### Films that contain palladium compared by electron affinity and ionisation energy

Below are the electron affinity and ionisation energy of 7 films that contain palladium, all calculated in GPAW at the r2SCAN level.

| crystal | crystal structure | film | electron affinity (eV) | ionisation energy (eV) |
|---|---|---|---|---|
| Ba2PdO3(001) | Immm | 19.8 Å | 2.05 | 2.36 |
| Sr2PdO3(010) | Immm | 7.9 Å | 2.99 | 3.39 |
| Rb2Pd3Se4(010) | Fddd | 5.7 Å | 3.50 | 3.56 |
| PdP2(100) | C2/c | 5.9 Å | 4.90 | 5.11 |
| Cs2PdI6(100) | I4/mmm | 8.9 Å | 5.08 | 6.12 |
| PdAs2O6(11-20) | P-31m | 7.3 Å | 6.39 | 6.77 |
| Rb2PdCl6(111) | Fm-3m | 22.8 Å | 5.50 | 7.01 |

In most pairs of crystals, the one with the larger electron affinity also has the higher ionisation energy. The trend fails for PdAs2O6(11-20) against Rb2PdCl6(111). With the larger electron affinity (6.39 eV against 5.50 eV), PdAs2O6(11-20) has the lower ionisation energy (6.77 eV against 7.01 eV).